### Point defects in crystals that contain mercury compared by distance to the site's neighbours and change in volume per atom

For 9 point defects in crystals that contain mercury the table gives distance to the site's neighbours and change in volume per atom. The numbers were calculated with PBE, run in VASP.

```
crystal      crystal structure                                            defect  mean distance to neighbours (Å)  change in volume (%)
NaLiHg                   P-6m2                        In-doped, cell of 36 atoms                           2.9981                  0.91
ZnHgSeS                    R3m  14.3% Au, +3% biaxial strain in the (0001) plane                           2.5633                 −0.50
Mg3ZnHg2S6                P3m1                        Li-doped, cell of 36 atoms                           2.4222                 −1.81
ZnHg2SeS2                 P3m1                                            25% Br                           2.9725                  6.01
Hg6TeSe2S3                P3m1                                           8.33% P                           2.4906                 −0.28
ZnHgSe2                   P3m1                        Ga-doped, cell of 32 atoms                           2.5563                  1.13
InHg                      R-3m                                          12.5% Zn                           3.0383                 −3.20
Zn5HgTe4Se2               P3m1                                            25% Sb                           2.6707                 −1.27
HgZnTe2                   P3m1                                           16.7% P                           2.5198                 −6.66
```

The change in volume per atom spans from HgZnTe2 with 16.7% P, at −6.66 %, to ZnHg2SeS2 with 25% Br, at 6.01 %. There is no clear pattern between change in volume per atom and distance to the site's neighbours across these crystals. Averaged over the 5 crystals that contain selenium, the change in volume per atom is 1.02 %, against −2.69 % for the rest.